The table lists mean nearest-neighbour distance, band gap and density for 10 crystals that contain zinc, calculated with SCAN in GPAW.

<table>
<tr><th>crystal</th><th>mean nearest-neighbour distance (Å)</th><th>band gap (eV)</th><th>density (g/cm³)</th></tr>
<tr><td>Cs2CaZnBr6 (Fm-3m)</td><td>2.897</td><td>3.3</td><td>4.3</td></tr>
<tr><td>Mg3ZnO4 (Pm-3m)</td><td>2.110</td><td>3.0</td><td>4.5</td></tr>
<tr><td>Ca3ZnO4 (Imm2)</td><td>2.161</td><td>2.7</td><td>3.4</td></tr>
<tr><td>MgZn3O4 (Pm-3m)</td><td>2.124</td><td>1.8</td><td>6.2</td></tr>
<tr><td>Ca3ZnO4 (Pm-3m)</td><td>2.342</td><td>1.6</td><td>4.0</td></tr>
<tr><td>KZnAs (P-6m2)</td><td>2.788</td><td>0.6</td><td>3.8</td></tr>
<tr><td>ZnCr2Se4 (spinel)</td><td>2.469</td><td>0.6</td><td>5.6</td></tr>
<tr><td>ZrZn2 (cubic Laves)</td><td>2.730</td><td>0.0</td><td>7.6</td></tr>
<tr><td>NaZnH3 (cubic perovskite)</td><td>1.961</td><td>0.0</td><td>3.2</td></tr>
<tr><td>Li3Zn (Fm-3m)</td><td>2.763</td><td>0.0</td><td>2.2</td></tr>
</table>

Density and band gap show no clear relation in this table. The density of ZrZn2, 7.6 g/cm³, is the highest in the table. That of Li3Zn, 2.2 g/cm³, is the lowest.